Exercise: comparing gap between filled and empty levels and maximum atomic spin moment across point defects in crystals that contain nitrogen

The values in the table are not measured but calculated: gap between filled and empty levels and maximum atomic spin moment for 7 point defects in crystals that contain nitrogen, obtained with PBE+D3(BJ) in SIESTA 5.4.2. The structures were not relaxed with the same method: that step was done earlier with r2SCAN.

<table>
<tr><th>crystal</th><th>crystal structure</th><th>defect</th><th>gap between filled and empty levels (eV)</th><th>max. spin moment of an atom (μB)</th></tr>
<tr><td>Al5InN6</td><td>P31m</td><td>Zn-doped, cell of 36 atoms</td><td>0.000</td><td>0.31</td></tr>
<tr><td>SiGe2Sn3N8</td><td>Imm2</td><td>Sn vacancy (4-fold site), cell of 27 atoms</td><td>0.000</td><td>0.51</td></tr>
<tr><td>LiNO3</td><td>R-3c</td><td>Li vacancy, cell of 29 atoms</td><td>0.000</td><td>0.07</td></tr>
<tr><td>Al2InN3</td><td>Cm</td><td>far pair of C dopants, cell of 36 atoms</td><td>0.032</td><td>0.44</td></tr>
<tr><td>Si3Ge3N8</td><td>R3</td><td>N vacancy (next to 1 Ge and 2 Si), cell of 27 atoms</td><td>0.361</td><td>0.38</td></tr>
<tr><td>NaH2N</td><td>Fddd</td><td>H vacancy, cell of 31 atoms</td><td>0.622</td><td>0.81</td></tr>
<tr><td>Si5GeN8</td><td>Pm</td><td>C-doped, cell of 42 atoms</td><td>0.659</td><td>0.55</td></tr>
</table>

Crystals with a larger maximum atomic spin moment mostly have a larger gap between filled and empty levels as well. A case that runs against it is the Sn vacancy in SiGe2Sn3N8, whose maximum atomic spin moment of 0.51 μB exceeds the 0.38 μB of the N vacancy in Si3Ge3N8, while its gap between filled and empty levels of 0.000 eV is smaller than the value for the N vacancy in Si3Ge3N8, 0.361 eV.